## Calculated effective electron mass and elastic constant C33 of crystals that contain sulfur

This report covers 13 crystals that contain sulfur. For each of them I calculated the effective electron mass and elastic constant C33 with PBEsol in GPAW, and the table gives the values.

\begin{tabular}{lrrr}
\hline
crystal & structure & electron mass (mₑ) & C33 (GPa) \\
\hline
Zn2CdHgS4 & P3m1 & 0.108 & 127.7 \\
AgGaS2 & P-4m2 & 0.105 & 105.1 \\
CdCS3 & R-3c & 0.494 & 55.0 \\
LiGaS2 & R-3m & 0.438 & 97.4 \\
Zn2HgSe2S & I-4m2 & 0.052 & 85.2 \\
LiBePS4 & I-4 & 1.369 & 49.4 \\
ZrHgS3 & R-3c & 0.344 & 95.3 \\
BaPbS2 & R-3m & 0.266 & 76.6 \\
NaLiS2 & P6\_3/mmc & 0.371 & 61.6 \\
LiGaS2 & P-3m1 & 0.378 & 103.5 \\
LiNbS3 & R-3 & 0.835 & 59.8 \\
Ga5CuS8 & P-42m & 0.189 & 70.6 \\
MgZnHgS3 & P3m1 & 0.123 & 106.7 \\
\hline
\end{tabular}

Among these results, LiBePS4 has the lowest elastic constant C33 (49.4 GPa) and Zn2CdHgS4 the highest elastic constant C33 (127.7 GPa). On the whole, a lower elastic constant C33 is mostly found in the crystals whose effective electron mass is larger. The trend does not hold for LiGaS2 (R-3m) and Ga5CuS8. Although the effective electron mass of LiGaS2 (R-3m) is larger (0.438 mₑ compared with 0.189 mₑ), its elastic constant C33 of 97.4 GPa is higher than the 70.6 GPa of Ga5CuS8. Another exception comes from LiGaS2 (P-3m1) and Zn2HgSe2S. Although LiGaS2 (P-3m1) has the larger effective electron mass of the two (0.378 mₑ versus 0.052 mₑ), its elastic constant C33 (103.5 GPa) is higher than that of Zn2HgSe2S (85.2 GPa). I compared NaLiS2 and LiGaS2 (P-3m1), whose effective electron mass is almost the same at 0.371 mₑ and 0.378 mₑ. Their elastic constant C33, however, is clearly different, 61.6 GPa for the first and 103.5 GPa for the second.